# Calculated effective electron mass and band gap for crystals of space group P-42m

For 9 crystals of space group P-42m, the effective electron mass and band gap were calculated with PBEsol using Quantum ESPRESSO. The values are given below. It should be kept in mind that PBEsol usually underestimates band gaps compared with measurement.

| crystal | electron mass (mₑ) | band gap (eV) |
|---|---|---|
| YGa2InN4 | 0.17 | 0.88 |
| Al4SbAs2P | 0.18 | 0.54 |
| ZnGa6SiN8 | 0.19 | 1.69 |
| Al2GaInP4 | 0.19 | 1.46 |
| YAl2InN4 | 0.22 | 1.33 |
| AlGa2BN4 | 0.29 | 2.88 |
| AlGaB2P4 | 0.32 | 0.60 |
| Ba3CaZr4O12 | 0.71 | 3.44 |
| BaCa3Zr4O12 | 0.93 | 3.75 |

Of all entries, BaCa3Zr4O12 has the largest effective electron mass, at 0.93 mₑ, while YGa2InN4 has the smallest effective electron mass, at 0.17 mₑ. On the whole, band gap increases along with effective electron mass: where the effective electron mass is larger, the band gap is usually larger too. An exception is found for AlGaB2P4 and ZnGa6SiN8: AlGaB2P4 has the larger effective electron mass of the two (0.32 mₑ against 0.19 mₑ), yet its band gap is smaller (0.60 eV against 1.69 eV).